VASP 6.6.1 calculations with PBE+D3(BJ) gave the formation energy, mean nearest-neighbour distance and density of the 17 crystals of space group Cm in the table. Mean atomic masses come from the chemical formulas, not from the calculations.

| crystal | formation energy (eV/atom) | mean atomic mass (u) | mean nearest-neighbour distance (Å) | density (g/cm³) |
|---|---|---|---|---|
| HfPt2TeSe3S2 | -0.64 | 110.81 | 2.49 | 8.4 |
| In2Sb2Te3Se3 | -0.27 | 109.29 | 2.83 | 6.4 |
| GaInTeSe | -0.37 | 97.78 | 2.62 | 5.5 |
| GaAuSeS | -0.12 | 94.43 | 2.41 | 7.3 |
| Ga2Sb2Te3S3 | -0.31 | 86.19 | 2.47 | 5.2 |
| Sn2TeSeS2 | -0.36 | 84.69 | 2.66 | 5.5 |
| Sn5Se7S3 | -0.41 | 82.84 | 2.66 | 5.6 |
| Ga3In3Se4S2 | -0.53 | 77.80 | 2.51 | 5.0 |
| GaInSeS | -0.57 | 73.89 | 2.45 | 5.3 |
| VSnSe3S | -0.50 | 73.10 | 2.46 | 5.6 |
| WSnS4 | -0.42 | 71.80 | 2.44 | 5.9 |
| TaMo3TeS7 | -0.94 | 68.40 | 2.43 | 6.2 |
| Zr2HfSnS8 | -1.36 | 61.34 | 2.54 | 4.6 |
| Al3Ga2InSe4S2 | -0.65 | 59.60 | 2.41 | 4.1 |
| Mo4SeS7 | -0.96 | 57.27 | 2.41 | 5.4 |
| Cd2SbPS6 | -0.37 | 56.99 | 2.30 | 4.2 |
| GaB3Sb2N2 | 0.03 | 46.71 | 1.75 | 5.2 |

No crystal in the table exceeds In2Sb2Te3Se3 in mean nearest-neighbour distance (2.83 Å), and none falls below GaB3Sb2N2 (1.75 Å). In this table, a higher mean atomic mass usually comes with a larger mean nearest-neighbour distance. Not every pair fits. Although the mean atomic mass of GaAuSeS is higher than that of Zr2HfSnS8 (94.43 u, 61.34 u), its mean nearest-neighbour distance, 2.41 Å, is smaller than the 2.54 Å of Zr2HfSnS8. Compared with Sn2TeSeS2, HfPt2TeSe3S2 too combines a higher mean atomic mass (110.81 u against 84.69 u) with a smaller mean nearest-neighbour distance (2.49 Å against 2.66 Å).